**Table of volume per atom and minimum direct gap, crystals that contain scandium**

The table lists the volume per atom and minimum direct gap of 6 crystals that contain scandium. All values were calculated with revPBE in Quantum ESPRESSO.

| crystal | volume per atom (Å³) | minimum direct gap (eV) |
|---|---|---|
| ScAl5N6 (R32) | 10.7 | 2.775 |
| ScGaO3 (R3c) | 11.1 | 3.645 |
| ScAl2GaN4 (P-42m) | 12.0 | 3.205 |
| ScAl2N3 (P3m1) | 12.1 | 3.119 |
| ScGa2InO6 (Cm) | 12.6 | 1.965 |
| ScSnSe2I (I-4m2) | 35.3 | 0.812 |

A larger minimum direct gap usually goes with a smaller volume per atom in this table. Not all pairs follow the trend. ScAl2GaN4 has a larger minimum direct gap than ScAl5N6 (3.205 eV vs. 2.775 eV). Its volume per atom is larger, though: 12.0 Å³ vs. 10.7 Å³. Among the 3 crystals that contain aluminium, the mean volume per atom is 11.6 Å³. Among the others it is 19.7 Å³.